Calculated elastic constant C33, Young's modulus, elastic constant C11 and bulk modulus for 11 crystals that contain boron (rVV10, the unnamed code).

| crystal | structure | C33 (GPa) | Young's modulus (GPa) | C11 (GPa) | bulk modulus (GPa) |
|---|---|---|---|---|---|
| BN | R3m | 36.70 | 228.24 | 867.22 | 136.2 |
| BN | P-6m2 | 36.45 | 226.82 | 864.81 | 136.0 |
| BN | P6_3/mmc | 36.16 | 220.63 | 859.14 | 134.6 |
| B6PN5 | R32 | 32.68 | 175.77 | 702.78 | 115.1 |
| B6AsN5 | R32 | 31.57 | 164.85 | 669.52 | 110.6 |
| B3AsN2 | P6_3/mmc | 31.96 | 84.14 | 404.47 | 89.9 |
| BP | P6_3/mmc | 28.47 | 113.66 | 394.56 | 69.5 |
| BP | R3m | 25.92 | 108.15 | 389.61 | 67.6 |
| InBPN | P-6m2 | 22.27 | 65.01 | 294.33 | 63.5 |
| GaBP2 | P-6m2 | 22.11 | 61.59 | 228.56 | 49.6 |
| AlBP2 | P-4m2 | 226.15 | 185.71 | 215.09 | 107.9 |

On the whole, crystals with a higher bulk modulus also have a higher Young's modulus, though not without exception. Against the trend, B6PN5 has a Young's modulus of 175.77 GPa, lower than the 185.71 GPa of AlBP2, even though its bulk modulus of 115.1 GPa is higher than the 107.9 GPa of AlBP2. Averaged over the 6 crystals that contain phosphorus, the bulk modulus is 78.9 GPa. The remaining crystals average 121.5 GPa.